Consider the following 15 point defects in crystals that contain titanium. Their change in volume per atom and maximum gap near the Fermi level were calculated using the unnamed code at the PBEsol level, and the results are given in the table.

```
crystal	crystal structure	defect	change in volume (%)	max. gap near the Fermi level (eV)
Ba3HfTi2O9	Cmm2	P-doped, cell of 30 atoms	8.52	1.25
TiO2	Pnma	25% Sb	6.65	2.20
TiSi2O6	C2	Er-doped, cell of 36 atoms	2.97	3.38
TiNiSi	half-Heusler	Rh-doped, cell of 24 atoms	2.05	0.52
La2TiBiO6	R3	Sn-doped, cell of 40 atoms	1.26	1.55
ZrTi3O8	P2	N-doped, cell of 24 atoms	0.98	1.71
ZrTiO4	Pmma	Nb-doped, cell of 48 atoms	0.83	2.22
SrHfTiPbO6	Pmm2	4.17% F	0.72	2.65
Sr2TiO4	I4/mmm	W-doped, cell of 63 atoms	0.69	2.06
TiSiC2	R3m	Zr-doped, −1% biaxial strain in the (0001) plane, cell of 64 atoms	0.48	1.15
La2Ti2O7	Cmc2_1	3.57% N	0.23	1.81
SrTiO3	I4/mcm	Ge-doped, cell of 40 atoms	-0.80	2.03
Zr2HfTiO8	C222	25% V	-2.83	2.22
TiSiO4	C2	Bi-doped, cell of 36 atoms	-3.33	2.98
Hf2TiO6	C222	25% Ag	-10.46	2.19
```

Knowing the maximum gap near the Fermi level of a crystal in this table tells us little about its change in volume per atom. Looking down the maximum gap near the Fermi level column, the values run from 0.52 eV for Rh-doped TiNiSi up to 3.38 eV for Er-doped TiSi2O6. With maximum gaps near the Fermi level of 2.20 eV and 2.22 eV, TiO2 with 25% Sb and Zr2HfTiO8 with 25% V are close in maximum gap near the Fermi level. Their changes in volume per atom, however, are 6.65 % and -2.83 % respectively.